# Summary of formation energies in crystals that contain yttrium

Using VASP with r2SCAN, we computed formation energies for 10 crystals that contain yttrium. The values follow. Only the mean atomic mass is not a calculated quantity, as it is set by the formula.

| crystal | structure | mean atomic mass (u) | formation energy (eV/atom) |
|---|---|---|---|
| YGaPt2 | P6_3/mmc | 137.20 | −1.1501 |
| LaYPt4Si4 | Cmmm | 112.05 | −1.1066 |
| Y3Zn2Ag | P-3m1 | 84.22 | −0.3838 |
| LaYN2 | P4/mmm | 63.96 | −1.7177 |
| LuYO3 | R-3c | 62.37 | −3.7242 |
| YNbN2 | P-6m2 | 52.46 | −1.5374 |
| YGa2InN4 | I-4 | 49.90 | −0.7311 |
| YGa6InN8 | C2/m | 45.88 | −0.2995 |
| Y2H2C | I-4m2 | 38.37 | −0.3429 |
| YSc5N6 | P4/mmm | 33.14 | −2.1413 |

The formation energy and the mean atomic mass show no clear relation in this table. Of all entries, YGa6InN8 has the highest formation energy, at −0.2995 eV/atom, and LuYO3 the lowest, at −3.7242 eV/atom.